# Point defects in crystals that contain aluminium, calculated distance to the site's neighbours, change in volume per atom and substitution energy

The table below gives the distance to the site's neighbours, change in volume per atom and substitution energy of 20 point defects in crystals that contain aluminium, which I calculated with PET-MAD-S 1.6 in UPET 0.3.1.

| crystal | crystal structure | defect | mean distance to neighbours (Å) | change in volume (%) | substitution energy (eV) |
|---|---|---|---|---|---|
| AlN | rock salt | In-doped, cell of 32 atoms | 2.1600 | 3.9 | 4.63 |
| Ta2Al5Ag | P4/mmm | Cu-doped, cell of 32 atoms | 2.7818 | −1.3 | −0.86 |
| InAlSb2 | R3m | Cd-doped, cell of 28 atoms | 2.8137 | 0.9 | 0.32 |
| AlIn3As2P2 | Cmm2 | Sn-doped, cell of 32 atoms | 2.6933 | 1.6 | 1.93 |
| AlIn5P6 | Pm | As-doped, cell of 24 atoms | 2.6028 | 0.9 | 0.05 |
| Al3GaP2N2 | P3m1 | Zn-doped, cell of 32 atoms | 2.1166 | −0.4 | 0.39 |
| Al3Ni2 | P-3m1 | Sn-doped, cell of 30 atoms | 2.7449 | 1.4 | 0.84 |
| ZnAl2O4 | spinel | In-doped, cell of 28 atoms | 2.1202 | 4.1 | 4.58 |
| Al5GaPN5 | P3m1 | Hg-doped, cell of 36 atoms | 2.2660 | 3.1 | 5.53 |
| AlGa2As3 | I-4m2 | Ge-doped, cell of 30 atoms | 2.4615 | 0.3 | 1.33 |
| BaAl4 | I4/mmm | Si-doped, −1.5% biaxial strain in the (001) plane, cell of 25 atoms | 2.6349 | −0.8 | −0.16 |
| Al2Cu | P2/m | In-doped, cell of 36 atoms | 2.7835 | 1.8 | 0.96 |
| TaAl3 | I4/mmm | In-doped, cell of 36 atoms | 2.8627 | 1.1 | 1.07 |
| HfTa2AlC2 | P-6m2 | Si-doped, cell of 36 atoms | 2.9778 | −0.6 | 0.11 |
| Al7Cu | C2/m | Si-doped, cell of 24 atoms | 2.7715 | −0.7 | 0.53 |
| Al4CuPt3 | R3 | Au-doped, cell of 32 atoms | 2.6563 | 1.1 | −0.08 |
| TiTaAl4 | Imma | Ge-doped, cell of 24 atoms | 2.7996 | −0.2 | 0.35 |
| Al3Ag | C2/m | Cd-doped, cell of 36 atoms | 2.8810 | 0.6 | 0.33 |
| TaAlRu2 | P4/mmm | Pt-doped, cell of 32 atoms | 2.8734 | 0.4 | 0.15 |
| Al3GaAsP3 | Pmm2 | Cd-doped, cell of 32 atoms | 2.5167 | 1.5 | 1.19 |

Hg-doped Al5GaPN5 has the highest substitution energy in the table, at 5.53 eV, and Cu-doped Ta2Al5Ag the lowest, at −0.86 eV. On the whole, the change in volume per atom rises with the substitution energy, though not for every pair. The tendency does not hold for Si-doped Al7Cu and Au-doped Al4CuPt3. Although Si-doped Al7Cu has the higher substitution energy, 0.53 eV compared with −0.08 eV, its change in volume per atom of −0.7 % is smaller than the 1.1 % of Au-doped Al4CuPt3. Among the 3 entries that contain nitrogen, the substitution energy averages 3.52 eV. The remaining crystals average 0.74 eV. The energies below are for neutral defects, taking the pure elements as the source and sink of the exchanged atoms.